Point defects in crystals that contain gallium: change in volume per atom and distance to the site's neighbours

Calculations with SevenNet-0+D3(BJ) in SevenNet provided the change in volume per atom and distance to the site's neighbours for the 12 point defects in crystals that contain gallium in the following table.

```json
[
  {"crystal": "Ga3InSe4", "crystal structure": "P3m1", "defect": "Fe-doped, cell of 32 atoms", "change in volume (%)": -0.5, "mean distance to neighbours (Å)": 2.34},
  {"crystal": "Ga3InSe2S2", "crystal structure": "P3m1", "defect": "8.33% Ge", "change in volume (%)": -0.2, "mean distance to neighbours (Å)": 2.40},
  {"crystal": "ZnGa2Se4", "crystal structure": "I-4", "defect": "10% Ge, +3% biaxial strain in the (001) plane", "change in volume (%)": 0.1, "mean distance to neighbours (Å)": 2.46},
  {"crystal": "Ga5InAsP5", "crystal structure": "P3m1", "defect": "5% Ti", "change in volume (%)": 0.1, "mean distance to neighbours (Å)": 2.39},
  {"crystal": "GaIn3Se3S", "crystal structure": "P3m1", "defect": "P-doped, cell of 32 atoms", "change in volume (%)": 0.2, "mean distance to neighbours (Å)": 2.54},
  {"crystal": "GaIn2Sb3", "crystal structure": "Imm2", "defect": "Ge-doped, cell of 30 atoms", "change in volume (%)": 0.4, "mean distance to neighbours (Å)": 2.72},
  {"crystal": "GaN", "crystal structure": "wurtzite", "defect": "C-doped, cell of 36 atoms", "change in volume (%)": 0.5, "mean distance to neighbours (Å)": 1.95},
  {"crystal": "Ga4As3P", "crystal structure": "R3m", "defect": "Sn-doped, −0.5% biaxial strain in the (0001) plane, cell of 32 atoms", "change in volume (%)": 0.7, "mean distance to neighbours (Å)": 2.57},
  {"crystal": "GaInSeS", "crystal structure": "P-6m2", "defect": "12.5% Pb", "change in volume (%)": 1.4, "mean distance to neighbours (Å)": 2.74},
  {"crystal": "GaSe", "crystal structure": "P6_3/mmc", "defect": "Bi-doped, cell of 32 atoms", "change in volume (%)": 1.8, "mean distance to neighbours (Å)": 2.70},
  {"crystal": "ScAlGaN3", "crystal structure": "P3m1", "defect": "Pb-doped, cell of 24 atoms", "change in volume (%)": 2.8, "mean distance to neighbours (Å)": 2.32},
  {"crystal": "AlGaIn2N4", "crystal structure": "I-4", "defect": "Hg-doped, cell of 32 atoms", "change in volume (%)": 3.0, "mean distance to neighbours (Å)": 2.23}
]
```

No clear connection between distance to the site's neighbours and change in volume per atom appears in these data. For change in volume per atom, the extremes are Hg-doped AlGaIn2N4 with 3.0 % and Fe-doped Ga3InSe4 with −0.5 %.